Computed band gaps of crystals that contain hydrogen

Here 9 crystals that contain hydrogen are listed with band gaps. These values were calculated in GPAW 26.7.0 with LDA. The crystal structures had been relaxed beforehand with r2SCAN. The mean atomic mass is taken from the formula, not from the calculations. Band gaps calculated with LDA are usually smaller than measured ones.

```
crystal           mean atomic mass (u)  band gap (eV)
CdB2H8 (P4_2nm)                     13          3.420
LiZnH2 (P4/mmm)                     19          0.000
TiV2H4 (I4_1/a)                     22          0.000
Zn2SiH2O5 (Imm2)                    24          3.157
Cd2SiH2O5 (Imm2)                    33          2.077
Zr2HF (P-4m2)                       51          0.000
Hg2SiH2O5 (Imm2)                    51          0.780
CoHSe2 (Cmcm)                       54          0.000
Cs2PtH3F3 (Fmm2)                    58          2.270
```

The band gap falls steadily along Zn2SiH2O5 3.157 eV, Cd2SiH2O5 2.077 eV, Hg2SiH2O5 0.780 eV. In this series one element moves down its group. Across this table, knowing the band gap of a crystal says little about its mean atomic mass.